# Crystals of 5 elements and their volume per atom, effective electron mass and formation energy

Below are 9 crystals of 5 elements with their volume per atom, effective electron mass and formation energy. The values come from calculations with r2SCAN, run in VASP.

| crystal | structure | volume per atom (Å³) | electron mass (mₑ) | formation energy (eV/atom) |
|---|---|---|---|---|
| LuYSc2Ta4O16 | C2 | 11.6 | 1.499 | -3.507 |
| K3NaTeSeO8 | P3m1 | 16.6 | 0.655 | -1.556 |
| BaSrZrHfO6 | F-43m | 14.4 | 0.506 | -3.678 |
| Cd2Pb2TeSe2S | Pc | 27.3 | 0.208 | -0.596 |
| Zn4AlGaAg2Se8 | Amm2 | 23.7 | 0.126 | -0.734 |
| ZnCd3TeSe2S | Cm | 27.8 | 0.109 | -0.708 |
| Ga6In2SbAsP6 | P1 | 22.8 | 0.104 | -0.412 |
| Mg2ZnCdHg2Te6 | Pmn2_1 | 33.7 | 0.098 | -0.586 |
| AlIn5SbAs3P2 | P1 | 27.5 | 0.059 | -0.380 |

The effective electron mass and the formation energy tend to move in opposite directions. A larger effective electron mass mostly goes with a lower formation energy. One exception is LuYSc2Ta4O16. It has a larger effective electron mass than BaSrZrHfO6 (1.499 mₑ against 0.506 mₑ), but a higher formation energy (-3.507 eV/atom against -3.678 eV/atom). The effective electron mass ranges from 0.059 mₑ for AlIn5SbAs3P2 to 1.499 mₑ for LuYSc2Ta4O16. Split the table into the 3 crystals that contain oxygen and the rest. The mean effective electron mass is 0.887 mₑ for the first group and 0.117 mₑ for the second.